This record gives calculated elastic constant C11 and longitudinal speed of sound for 12 crystals of three elements. The calculations were run in UPET 0.3.1 with PET-OMAD-S.

| crystal | structure | C11 (GPa) | longitudinal speed of sound (km/s) |
|---|---|---|---|
| K4PbTe3 | I4/mcm | 32.6 | 2.560 |
| LiPF6 | R-3 | 34.5 | 3.814 |
| KSnSb | P6_3mc | 40.2 | 2.990 |
| ZnPdF6 | R-3 | 60.5 | 3.848 |
| Cd3HgTe4 | P-4m2 | 60.7 | 2.992 |
| Ge4SnPb | I-4m2 | 82.0 | 3.548 |
| CdBi2S4 | I-42d | 89.4 | 3.543 |
| Ge4SnC | I-4m2 | 118.3 | 4.585 |
| Al2InP3 | I-4m2 | 134.6 | 6.152 |
| LiBeAs | P4/nmm | 142.2 | 5.327 |
| AlGa2P3 | P3m1 | 147.1 | 6.246 |
| ZnNiCu2 | P4/mmm | 205.8 | 5.178 |

- ZnNiCu2 came out with the highest elastic constant C11, 205.8 GPa. At the other end, K4PbTe3 gave 32.6 GPa.
- A higher elastic constant C11 mostly went together with a higher longitudinal speed of sound.
- Cd3HgTe4 and LiPF6 went against this trend. Cd3HgTe4 had the higher elastic constant C11 of the two (60.7 GPa against 34.5 GPa), yet its longitudinal speed of sound was lower: 2.992 km/s against 3.814 km/s.